**Calculated density and mean nearest-neighbour distance of crystals of space group Cmmm**

We calculated the density and mean nearest-neighbour distance of 14 crystals of space group Cmmm. The method was PET-OMAD-S, and the program was UPET 0.3.1. The mean atomic mass is not a calculated result. It follows from the formula.

\begin{tabular}{lrrr}
\hline
crystal & density (g/cm³) & mean atomic mass (u) & mean nearest-neighbour distance (Å) \\
\hline
ZrTi2SiO8 & 4.64 & 28.6 & 1.8798 \\
Ti4C3O & 5.17 & 30.4 & 2.1163 \\
Ta2MoO8 & 6.43 & 53.3 & 1.9194 \\
Ta3WO8 & 10.28 & 71.2 & 1.9956 \\
WSiGe & 11.13 & 94.9 & 2.6282 \\
Rb2PbPBr & 4.35 & 97.8 & 3.0423 \\
W2MoSe9 & 5.17 & 97.9 & 2.4479 \\
TaWAs4 & 11.44 & 110.7 & 2.7143 \\
YOs2ReSi2 & 12.27 & 118.6 & 2.5616 \\
TlAsI4 & 5.30 & 131.2 & 2.9255 \\
TiW2 & 14.74 & 138.5 & 2.6835 \\
TlSbI4 & 5.16 & 139.0 & 3.0574 \\
CaCuPt4 & 14.34 & 147.3 & 2.6565 \\
TlBiI4 & 5.52 & 153.5 & 3.1061 \\
\hline
\end{tabular}

In most cases, a crystal with a larger mean nearest-neighbour distance also has a higher mean atomic mass. This is a tendency, not a law. Compare Rb2PbPBr and CaCuPt4: mean nearest-neighbour distance 3.0423 Å and 2.6565 Å, mean atomic mass 97.8 u and 147.3 u. Here the crystal with the larger mean nearest-neighbour distance has the lower mean atomic mass, against the trend.